Calculated lattice parameter a, shear modulus and bulk modulus of crystals of space group P2/m that contain copper

Given below: lattice parameter a, shear modulus and bulk modulus of 14 crystals of space group P2/m that contain copper. All values were calculated with PET-OMAD-S, using UPET.

```
crystal       a (Å)  shear modulus (GPa)  bulk modulus (GPa)
Cu3AuGe4     5.0099                   23               105.7
GaCu7        4.3699                   44               140.2
CuAu3Sb4     5.4218                   20                92.4
Cu3AuSb4     5.1552                   27                89.8
Al6Cu2Ir     5.0503                   54               111.3
Al3Cu2Ag     4.5193                   46               114.2
In4Cu3Au     5.0479                   13                80.4
Cu5Pt        4.3820                   55               167.8
Al2CuAu      4.5085                   50               120.3
Al6Cu2Rh     5.0420                   53               106.5
Al6Cu2Ag     5.1403                   36                86.9
CuAu3Sn2Sb2  5.4140                   23                89.4
AlNiCu2      4.1207                   55               150.3
Al2CuAg      4.5427                   52               112.3
```

Lattice parameter a: maximum 5.4218 Å (CuAu3Sb4), minimum 4.1207 Å (AlNiCu2). Crystals with a higher bulk modulus mostly have a smaller lattice parameter a. This does not hold for CuAu3Sb4 and In4Cu3Au. The bulk modulus of CuAu3Sb4, 92.4 GPa, exceeds the 80.4 GPa of In4Cu3Au, but the lattice parameter a of CuAu3Sb4 is larger: 5.4218 Å against 5.0479 Å.